Lattice parameter a, longitudinal speed of sound, Debye temperature and Young's modulus for a set of crystals of space group Pmm2 that contain antimony

For 6 crystals of space group Pmm2 that contain antimony we calculated the lattice parameter a, longitudinal speed of sound, Debye temperature and Young's modulus with MACE-MPA-0+D3(BJ), using MACE, and collected the results in the table below.

| crystal | a (Å) | longitudinal speed of sound (km/s) | elastic Debye temperature (K) | Young's modulus (GPa) |
|---|---|---|---|---|
| Al2Ga4Sb3P3 | 4.0522 | 5.0 | 314.5 | 87.90 |
| AlGaIn2Sb3As | 4.3697 | 3.9 | 215.2 | 56.42 |
| TaNb3Sb4 | 3.6735 | 5.3 | 340.1 | 194.90 |
| Al3In3Sb5As | 4.4105 | 4.0 | 218.7 | 55.94 |
| Ga2In2Sb3As | 4.3789 | 3.7 | 207.1 | 54.92 |
| Al2In2Sb3P | 4.3600 | 4.2 | 230.4 | 58.15 |

As a rule, the lattice parameter a is smaller where the Young's modulus is higher. This is a tendency, not a strict law. Compare Al3In3Sb5As with Ga2In2Sb3As. Although Al3In3Sb5As has the higher Young's modulus (55.94 GPa, against 54.92 GPa), its lattice parameter a of 4.4105 Å is larger than the 4.3789 Å of Ga2In2Sb3As. The 3 crystals that contain arsenic have a mean lattice parameter a of 4.3864 Å. The others have a mean of 4.0286 Å. Of the crystals listed, Al3In3Sb5As has the largest lattice parameter a (4.4105 Å) and TaNb3Sb4 the smallest (3.6735 Å).